In this example we look at 7 crystals of space group P4/mmm that contain sulfur. For each of them the table gives the lattice parameter a and band gap, all calculated with r2SCAN+SOC using the unnamed code.

<table>
<tr><th>crystal</th><th>a (Å)</th><th>band gap (eV)</th></tr>
<tr><td>HgGeTeS</td><td>4.037</td><td>0.00</td></tr>
<tr><td>CdHgTeS</td><td>4.062</td><td>0.00</td></tr>
<tr><td>ZrSF2</td><td>4.173</td><td>1.51</td></tr>
<tr><td>HfSF2</td><td>4.132</td><td>1.81</td></tr>
<tr><td>HgPbTeS</td><td>4.153</td><td>0.00</td></tr>
<tr><td>TiSF2</td><td>3.889</td><td>0.29</td></tr>
<tr><td>SnSF2</td><td>4.163</td><td>0.00</td></tr>
</table>

Reading down the column, we find that the lattice parameter a is largest for ZrSF2, at 4.173 Å, and smallest for TiSF2, at 3.889 Å. The lattice parameter a and the band gap do not seem to follow each other in any clear way for the crystals listed. The series TiSF2 3.889 Å, ZrSF2 4.173 Å, HfSF2 4.132 Å replaces one element by the next one down its group, but the lattice parameter a does not change in one direction throughout.

A calculation of this kind does not reveal whether each crystal can be made in practice, and some of the crystals here exist only on paper.